For 11 crystals that contain oxygen, the table gives effective hole mass, band gap and effective electron mass as calculated with PBEsol in SIESTA. All structures come from an earlier relaxation with r2SCAN, a different method.

```
crystal,structure,hole mass (mₑ),band gap (eV),electron mass (mₑ)
YScAl2O6,P2_1/c,1.20,3.148,0.49
La2ScAlO6,C2/m,1.42,3.895,0.89
BaTiAl2O6,P4/mmm,1.79,0.400,0.89
HfSnPb2O6,P4/mmm,1.68,2.315,0.29
Hf2SiSnO8,Pmmm,2.11,1.806,0.43
YGaO3,Pnma,1.13,3.894,0.47
BaSrTi2O6,Pmm2,1.14,1.920,0.62
Li2TaBiO6,R3,2.00,1.529,0.80
MgZn4O5,Imm2,0.61,1.155,0.19
TiRuO3,R3c,0.92,0.471,1.37
Ba2TaAsO6,Fm-3m,0.33,2.299,0.61
```

At the top of the range, La2ScAlO6 reaches a band gap of 3.895 eV. At the bottom stands BaTiAl2O6 with 0.400 eV. Here, knowing the band gap of a crystal says little about its effective electron mass. For the 3 crystals that contain titanium, the mean band gap comes to 0.930 eV. The other crystals give a mean of 2.505 eV.